Calculated surface energy and work function for films with (100) faces

The table lists the surface energy and work function of 15 films with (100) faces, calculated with PBE in GPAW.

| crystal | crystal structure | film | surface energy (J/m²) | work function (eV) |
|---|---|---|---|---|
| Ir2B3(100) | C2/m | 10.5 Å | 1.313 | 5.313 |
| NbReSi4(100) | C2/m | 11.9 Å | 1.939 | 5.062 |
| Co3NiPd2O6(100) | C2/m | 21.4 Å | 0.966 | 5.005 |
| CoNi2Si6(100) | Immm | 7.6 Å | 1.347 | 4.895 |
| Ni3Cu(100) | I4/mmm | 5.3 Å | 2.083 | 4.878 |
| TiNi4W(100) | C2/m | 7.8 Å | 2.517 | 4.844 |
| RuSe2(100) | Pnnm | 4.9 Å | 1.545 | 4.835 |
| TiFeSb4(100) | I422 | 6.6 Å | 0.581 | 4.805 |
| CoNiGe2(100) | Pmn2_1 | 5.1 Å | 1.556 | 4.593 |
| NbVAsP(100) | Imm2 | 8.3 Å | 2.344 | 4.528 |
| Ga3SbS4(100) | I4/mmm | 5.5 Å | 0.117 | 4.204 |
| Al2Cu(100) | I4/mcm | 9.1 Å | 1.320 | 4.107 |
| ZrTiCoSi2(100) | I-4m2 | 3.8 Å | 1.653 | 3.679 |
| TiAl4Cu(100) | P4/nmm | 8.1 Å | 0.578 | 3.677 |
| TaNbN(100) | P4/nmm | 6.3 Å | 2.395 | 3.615 |

The surface energy and the work function did not follow each other in any evident way.